### A table of bulk modulus, Young's modulus and mean nearest-neighbour distance for crystals that contain phosphorus

For 11 crystals that contain phosphorus, the following table gives the bulk modulus, Young's modulus and mean nearest-neighbour distance as calculated with SevenNet-0 in SevenNet. The mean atomic mass is not a result of the calculations. It follows directly from the formula.

```
crystal        structure  mean atomic mass (u)  bulk modulus (GPa)  Young's modulus (GPa)  mean nearest-neighbour distance (Å)
In4Sb2AsP            R3m                 101.1                38.9                  33.59                                 2.69
Si2P2S            Cmc2_1                  30.0                35.2                  57.15                                 2.19
Ca3BPO3         P6_3/mmc                  26.3                58.0                  89.18                                 1.97
Al6SbAs4P             Cm                  51.2                67.7                  78.03                                 2.45
Nb2AsP              Imm2                  72.9               157.0                 153.39                                 2.57
Al4As3P             Amm2                  45.5                76.8                  95.08                                 2.43
In6SbAsP4           C222                  84.1                47.6                  52.51                                 2.62
Ga3In3Sb3As2P         Pm                  91.6                42.0                  42.85                                 2.56
Y4P3F3              P2/m                  50.6                72.2                  63.98                                 2.35
TaMnMoP3              R3                  70.8               162.0                 147.90                                 2.39
AlGa2AsP2             Cm                  50.5                75.2                  84.54                                 2.40
```

Looking down the bulk modulus column, the largest value belongs to TaMnMoP3 (162.0 GPa) and the smallest to Si2P2S (35.2 GPa). The bulk modulus and the Young's modulus mostly go up together in this table: a higher bulk modulus usually comes with a higher Young's modulus. Not every crystal fits, though. Ga3In3Sb3As2P has a higher bulk modulus than Si2P2S (42.0 GPa against 35.2 GPa), yet a lower Young's modulus (42.85 GPa against 57.15 GPa). The 3 crystals that contain indium have a mean bulk modulus of 42.8 GPa. The others average 88.0 GPa.